## Computed maximum atomic spin moment, mean nearest-neighbour distance, effective hole mass and density for a set of crystals of space group C2/m

For 7 crystals of space group C2/m, the maximum atomic spin moment, mean nearest-neighbour distance, effective hole mass and density were computed with PBE using VASP 6.6.1, and the results are collected in the following table.

```
crystal,max. spin moment of an atom (μB),mean nearest-neighbour distance (Å),hole mass (mₑ),density (g/cm³)
MnPbS2,4.261,2.7082,0.3,6.244
NaCrSe2,2.899,2.6741,0.5,4.607
MnCdS2,4.240,2.6382,0.5,5.006
NaCrO2,2.733,2.1119,2.5,4.266
LaGdCu2O4,6.754,1.9631,1.8,5.825
Nb2Cu2O7,0.553,1.8559,3.2,3.462
KCr2FeO8,3.882,1.7816,2.8,2.806
```

The effective hole masses range from 0.3 mₑ for MnPbS2 to 3.2 mₑ for Nb2Cu2O7. In general, the effective hole mass is smaller where the mean nearest-neighbour distance is larger. This does not hold for NaCrO2 compared with LaGdCu2O4. With a larger mean nearest-neighbour distance, 2.1119 Å versus 1.9631 Å, NaCrO2 nonetheless has a larger effective hole mass, 2.5 mₑ versus 1.8 mₑ. Averaged over the 4 crystals that contain oxygen, the effective hole mass is 2.6 mₑ. For the remaining crystals the mean is 0.4 mₑ.